We run PBE+D3(BJ) calculations in CP2K 2026.2 on 13 crystals that contain antimony and collect their elastic constant C44 and Young's modulus in the table below.

```
crystal       structure  C44 (GPa)  Young's modulus (GPa)
B2SbAs            P-4m2      123.2                  241.2
Al4SbP3           P-43m       54.0                  105.6
Al5Sb3As2         I-4m2       43.1                   85.7
Al4Sb3As          P-43m       41.3                   81.6
AlSb        zinc blende       38.4                   75.8
Sb2Se3             R-3m       32.5                   68.8
Sb2S3              R-3m       32.1                   72.7
BiSb                R3m       27.6                   61.7
Al2GaSb2As         P3m1       27.5                   76.7
AlInSbAs           P3m1       21.0                   68.4
GaIn2Sb3           P3m1       19.6                   56.7
InAlSb2            P3m1       19.0                   61.0
InSb           wurtzite       15.4                   49.7
```

B2SbAs has the highest Young's modulus in the table, 241.2 GPa, and InSb has the lowest, 49.7 GPa. If we compare any two crystals, the one with the higher elastic constant C44 most often has the higher Young's modulus as well. Compare Sb2Se3 with Al2GaSb2As. With 32.5 GPa against 27.5 GPa, Sb2Se3 has the higher elastic constant C44, yet its Young's modulus of 68.8 GPa comes out lower than the 76.7 GPa we find for Al2GaSb2As.